**Degree of spin polarisation near the Fermi level, net spin moment per atom and density of states near the Fermi level for a set of crystals of three elements**

The table lists the degree of spin polarisation near the Fermi level, net spin moment per atom and density of states near the Fermi level of 17 crystals of three elements, all calculated with RPBE in VASP.

```
crystal,degree of spin polarisation (%),net moment per atom (μB),DOS within 0.2 eV of the Fermi level (states/eV per atom)
VWO4 (Cmmm),75.0,0.367,0.40
TaCrN2 (Pmm2),2.4,0.104,0.46
Co2SiGe (Pmn2_1),21.6,0.189,0.48
CoW2Si (F-43m),63.2,0.229,0.50
MnFeB2 (Pmc2_1),55.5,0.826,0.51
Co3InN (Pm-3m),46.5,0.600,0.56
FeMoB2 (Pmc2_1),36.8,0.418,0.58
CoRe2Si (F-43m),16.4,0.479,0.59
AlCu2Mo (F-43m),10.5,0.399,0.75
CrFeB2 (Pmc2_1),1.3,0.596,0.76
Fe2Co3Pd3 (P-4m2),62.6,1.512,0.78
CdCu2O3 (P3m1),42.9,0.263,0.79
Fe2Co3Pt3 (P-4m2),59.0,1.538,0.81
Mn3AlC (Pm-3m),40.0,0.828,0.84
Cr2GaCo (Heusler),62.1,1.492,1.22
FeNi2Pt (P3m1),69.3,1.116,1.22
FeNi4Ru3 (R-3m),19.6,0.601,1.44
```

The largest net spin moment per atom in the table, 1.538 μB, was found for Fe2Co3Pt3. The smallest, 0.104 μB, was found for TaCrN2. The net spin moment per atom tended to follow the density of states near the Fermi level. Crystals whose density of states near the Fermi level was higher generally showed a larger net spin moment per atom. The tendency did not hold for CdCu2O3 and MnFeB2. CdCu2O3 had a density of states near the Fermi level of 0.79 states/eV per atom and a net spin moment per atom of 0.263 μB, while MnFeB2 had 0.51 states/eV per atom and 0.826 μB, so the higher density of states near the Fermi level came with the smaller net spin moment per atom. In the comparison of FeNi4Ru3 with Fe2Co3Pd3, the tendency was broken as well. The density of states near the Fermi level of FeNi4Ru3 was higher than that of Fe2Co3Pd3 (1.44 states/eV per atom against 0.78 states/eV per atom), but its net spin moment per atom was smaller (0.601 μB against 1.512 μB).